## Computed surface energy and mean nearest-neighbour distance, films that contain sulfur

Below are surface energy and mean nearest-neighbour distance for 8 films that contain sulfur. All values come from Stillinger-Weber calculations run in LAMMPS.

```
crystal           crystal structure    film  surface energy (J/m²)  mean nearest-neighbour distance (Å)
HgS(110)                zinc blende  16.7 Å                   0.66                                2.536
ZnS(10-10)                 wurtzite  10.0 Å                   1.03                                2.340
Zn2CdS3(100)                 Cmc2_1  11.9 Å                   1.13                                2.375
ZnHg2SeS2(11-20)               P3m1   8.3 Å                   0.69                                2.468
Zn6TeSe3S2(100)                  C2  11.9 Å                   1.00                                2.414
Zn3SeS2(100)                   Imm2   7.7 Å                   1.08                                2.372
CdS(110)                zinc blende   8.2 Å                   0.92                                2.527
Zn2SeS(11-20)                  P3m1   7.9 Å                   1.04                                2.379
```

HgS(110) has the largest mean nearest-neighbour distance in the table (2.536 Å), and ZnS(10-10) has the smallest mean nearest-neighbour distance (2.340 Å). Surface energy and mean nearest-neighbour distance mostly change in opposite directions, with higher surface energies going along with smaller mean nearest-neighbour distances. The trend does not always hold. Zn2CdS3(100) has a higher surface energy than ZnS(10-10) (1.13 J/m² against 1.03 J/m²), yet its mean nearest-neighbour distance is larger: 2.375 Å compared with 2.340 Å.